For 8 point defects in crystals that contain aluminium, the density of states near the Fermi level and maximum shift of a host atom were calculated with PBEsol, using VASP, and are given in the following table.

| crystal | crystal structure | defect | DOS within 0.4 eV of the Fermi level (states/eV per atom) | max. shift of a host atom (Å) |
|---|---|---|---|---|
| Zr3Ti2Al | R32 | Ti-on-Zr antisite, cell of 24 atoms | 1.21 | 0.070 |
| TiTaAl3Co3 | P-4m2 | Ti-on-Al antisite (next to 4 Al, 4 Co and 4 Ta), cell of 32 atoms | 1.02 | 0.084 |
| TiAl3 | Cmmm | Al-on-Ti antisite, cell of 36 atoms | 0.56 | 0.085 |
| Al2CoCu | P4/mmm | Co vacancy, cell of 31 atoms | 0.38 | 0.060 |
| AlAg | P3m1 | Ag vacancy (site 1 of 4), cell of 31 atoms | 0.34 | 0.075 |
| Al2Cu | P-3m1 | N interstitial, cell of 28 atoms | 0.29 | 0.101 |
| Al10WMo | P312 | Al vacancy (site 5 of 5), cell of 35 atoms | 0.29 | 0.133 |
| Al3In3As2N4 | P3m1 | Al interstitial, cell of 37 atoms | 0.10 | 1.895 |

- With respect to the maximum shift of a host atom, the extremes are the Al interstitial in Al3In3As2N4 at 1.895 Å and the Co vacancy in Al2CoCu at 0.060 Å.
- A larger maximum shift of a host atom goes, as a rule, with a lower density of states near the Fermi level.
- The tendency does not hold for the Ti-on-Al antisite in TiTaAl3Co3 and the Co vacancy in Al2CoCu. With a maximum shift of a host atom of 0.084 Å, the Ti-on-Al antisite in TiTaAl3Co3 exceeds the Co vacancy in Al2CoCu (0.060 Å), but the density of states near the Fermi level of the Ti-on-Al antisite in TiTaAl3Co3, 1.02 states/eV per atom, is higher than that of the Co vacancy in Al2CoCu, 0.38 states/eV per atom.
- The maximum shift of a host atom hardly distinguishes the Ti-on-Al antisite in TiTaAl3Co3 from the Al-on-Ti antisite in TiAl3 (0.084 Å against 0.085 Å). The density of states near the Fermi level, however, is 1.02 states/eV per atom for the Ti-on-Al antisite in TiTaAl3Co3 and 0.56 states/eV per atom for the Al-on-Ti antisite in TiAl3.